## Calculated elastic constant C13, maximum zone-centre phonon frequency without LO shift and linear thermal expansion coefficient at 300 K for crystals that contain ruthenium

This page collects the calculated elastic constant C13, maximum zone-centre phonon frequency without LO shift and linear thermal expansion coefficient at 300 K of 10 crystals that contain ruthenium, obtained with PET-OMAD-S in UPET 0.3.1.

```
crystal            C13 (GPa)  max. phonon at Γ, no LO shift (cm⁻¹)  linear thermal expansion at 300 K (×10⁻⁶/K)
Ti2CuRu (P4/mmm)       126.9                                315.26                                         11.2
Al2CoRu (P4/mmm)       132.6                                387.78                                          8.8
ZrNiRuSi2 (I-4m2)      128.7                                508.26                                          8.5
Ti2RuMo (P4/mmm)       123.9                                318.50                                          7.9
LuRu2Si2 (I4/mmm)      114.4                                428.37                                          7.7
PtRu2 (CdI2 type)      153.9                                261.53                                          7.3
RhRu (P-3m1)           198.0                                264.79                                          6.8
IrRu (P4/mmm)          200.2                                166.69                                          6.6
HfPtRuSi2 (I-4m2)      129.8                                580.67                                          6.5
TaCo2Ru (P4/mmm)       172.9                                249.04                                          5.3
```

Crystals with a higher elastic constant C13 mostly have a lower maximum zone-centre phonon frequency without LO shift. HfPtRuSi2 goes against this: its elastic constant C13 is higher than that of Ti2RuMo (129.8 GPa against 123.9 GPa), yet its maximum zone-centre phonon frequency without LO shift is higher (580.67 cm⁻¹ against 318.50 cm⁻¹). IrRu has the highest elastic constant C13 in the table, 200.2 GPa, and LuRu2Si2 the lowest elastic constant C13, 114.4 GPa. Mean elastic constant C13: 124.3 GPa for the 3 crystals that contain silicon, 158.3 GPa for the others.